Crystals that contain oxygen: band gap, volume per atom and density

For 11 crystals that contain oxygen the table gives band gap, volume per atom and density. The numbers were calculated with r2SCAN, run in the unnamed plane-wave code. The mean atomic mass column comes from the formula alone, not from the calculations.

| crystal | structure | band gap (eV) | volume per atom (Å³) | mean atomic mass (u) | density (g/cm³) |
|---|---|---|---|---|---|
| Al3GaO6 | R3 | 5.79 | 8.77 | 24.7 | 4.7 |
| HfSi3O8 | Pmm2 | 4.67 | 9.72 | 32.6 | 5.6 |
| TiO2 | anatase | 2.53 | 11.40 | 26.6 | 3.9 |
| HfO3 | P2_1/m | 4.08 | 11.63 | 56.6 | 8.1 |
| MgO | zinc blende | 4.34 | 11.89 | 20.2 | 2.8 |
| SiO2 | P6_422 | 6.30 | 13.65 | 20.0 | 2.4 |
| SnO2 | I4/m | 2.62 | 15.07 | 50.2 | 5.5 |
| Ti6O | P-31m | 0.00 | 15.23 | 43.3 | 4.7 |
| Zr3O | Cu3Au type | 0.00 | 18.25 | 72.4 | 6.6 |
| RbMgSbO3 | R3m | 3.59 | 22.17 | 46.6 | 3.5 |
| Ba2SeO | P4/mmm | 1.81 | 30.19 | 92.4 | 5.1 |

HfO3 has the highest density in the table, 8.1 g/cm³, while SiO2 has the lowest, 2.4 g/cm³. Sort by mean atomic mass and the density mostly climbs along, though a few crystals step out of line.

RbMgSbO3 breaks this: its mean atomic mass is higher than that of Al3GaO6, 46.6 u against 24.7 u, yet its density is lower, 3.5 g/cm³ against 4.7 g/cm³. RbMgSbO3 is less dense than Al3GaO6 despite its heavier atoms because they take up more room, 22.17 Å³ per atom against 8.77 Å³. Density is mean atomic mass divided by volume per atom, so the larger volume explains it.